## Table of band gaps for crystals that contain fluorine

Listed below are 15 crystals that contain fluorine. Their band gaps were calculated in GPAW with r2SCAN. Mean atomic mass comes from the formula alone.

```
crystal      structure  mean atomic mass (u)  band gap (eV)
CsF        zinc blende                    76           5.24
KIn2MoF6         Fm-3m                    48           0.93
BiOF            P4/nmm                    81           3.75
Pb2OF2            Cmmm                    94           1.86
Sn2OF2        P4_2/nmc                    58           2.51
Mg2ZnCoF8          P-1                    27           1.99
NiAuF6              P3                    46           0.00
TiCoF6          P4/mmm                    28           0.00
NiF3              R-3c                    29           0.00
Ag2F         CdI2 type                    78           0.00
Rb2TiF6          P-3m1                    37           5.50
Zr2HF            P-4m2                    51           0.00
Na3InF6          Fm-3m                    30           5.70
TlF          rock salt                   112           2.29
K2AgSbF6         Fm-3m                    42           2.29
```

Between mean atomic mass and band gap there is no clear trend in these data.